Summary of calculated volume per atom and band gap in crystals of space group P6_3

For 10 crystals of space group P6_3, the table gives the volume per atom and band gap. These are calculated values, obtained with PBEsol in GPAW.

```
crystal	volume per atom (Å³)	band gap (eV)
RbNaBeF4	16.440	6.3
KNaBeF4	15.364	6.2
SiCO4	11.608	6.1
SnSiO4	19.192	3.1
TiGeO4	21.250	4.2
CsNaBeF4	17.889	6.4
SiGeO4	16.675	4.1
SbI3	39.533	1.0
SbCl3	29.570	3.1
SbBr3	34.004	2.1
```

Of all the crystals listed, SbI3 has the largest volume per atom (39.533 Å³) and SiCO4 the smallest (11.608 Å³). On the whole, a larger band gap goes with a smaller volume per atom, but not in every case. The trend does not hold for CsNaBeF4 and SiCO4. With 6.4 eV against 6.1 eV, CsNaBeF4 has the larger band gap, and still its volume per atom, at 17.889 Å³, is larger than that of SiCO4, at 11.608 Å³. Along SbCl3 29.570 Å³, SbBr3 34.004 Å³, SbI3 39.533 Å³, where one element moves down its group and the rest stays the same, the volume per atom goes up at every step. The mean volume per atom is 34.369 Å³ for the 3 crystals that contain antimony and 16.917 Å³ for all others.